Computed effective electron mass and lattice parameter a across crystals of space group P-43m that contain arsenic

Calculations with r2SCAN in VASP give the effective electron mass and lattice parameter a of 10 crystals of space group P-43m that contain arsenic, collected in the table below.

| crystal | electron mass (mₑ) | a (Å) |
|---|---|---|
| B4AsP3 | 0.31 | 4.595 |
| B4As3P | 0.30 | 4.722 |
| Ga3BAs4 | 0.22 | 5.452 |
| Ga4As3P | 0.07 | 5.613 |
| Al4As3P | 0.30 | 5.624 |
| Al3InAs4 | 4.72 | 5.779 |
| Sn3As4 | 0.14 | 5.818 |
| In4As3P | 0.02 | 6.056 |
| Al4Sb3As | 0.18 | 6.057 |
| Y2Mg3As4 | 0.43 | 6.385 |

Looking at lattice parameter a alone, Y2Mg3As4 leads with 6.385 Å, and B4AsP3 trails with 4.595 Å. Whatever connection there may be between effective electron mass and lattice parameter a, it does not show up in these numbers. In the series B4As3P 4.722 Å, Al4As3P 5.624 Å, Ga4As3P 5.613 Å, In4As3P 6.056 Å, only one element changes, moving down its group, yet the lattice parameter a neither rises nor falls all the way. Split the table in two. The 3 crystals that contain boron average 4.923 Å in lattice parameter a, the remainder 5.905 Å.